**Crystals of four elements, calculated isotopically pure lattice thermal conductivity at 300 K and effective hole mass**

Below are calculated values of the isotopically pure lattice thermal conductivity at 300 K and effective hole mass for 8 crystals of four elements. The method throughout was r2SCAN, run in the unnamed plane-wave code. Unlike the other columns, the mean atomic mass is not a computed quantity but follows from the formula.

| crystal | lattice thermal conductivity at 300 K, single isotopes (W/(m K)) | hole mass (mₑ) | mean atomic mass (u) |
|---|---|---|---|
| AlGa3Sb2As2 (Cmm2) | 26.20 | 0.1 | 79 |
| AlGa2In2As5 (I-4m2) | 19.59 | 0.1 | 77 |
| Zn3HgSeS3 (P3m1) | 3.11 | 0.4 | 71 |
| Ga2BSbAs2 (P3m1) | 42.30 | 0.2 | 70 |
| Al2In2SbP3 (Amm2) | 20.46 | 0.2 | 62 |
| Al4CdAs4S (R3m) | 19.94 | 0.3 | 55 |
| AlGa2InP4 (Amm2) | 37.92 | 0.3 | 51 |
| Mg2GaIn3O8 (R-3m) | 17.01 | 1.4 | 42 |

The 5 crystals that contain aluminium have a mean effective hole mass of 0.2 mₑ, against 0.7 mₑ for the others. By and large, the mean atomic mass falls as the effective hole mass rises. Crystals whose effective hole mass is larger tend to have a mean atomic mass that is lower. It does not hold for Zn3HgSeS3 against Al2In2SbP3: effective hole mass 0.4 mₑ against 0.2 mₑ, but mean atomic mass 71 u against 62 u, so the mean atomic mass of Zn3HgSeS3 is higher.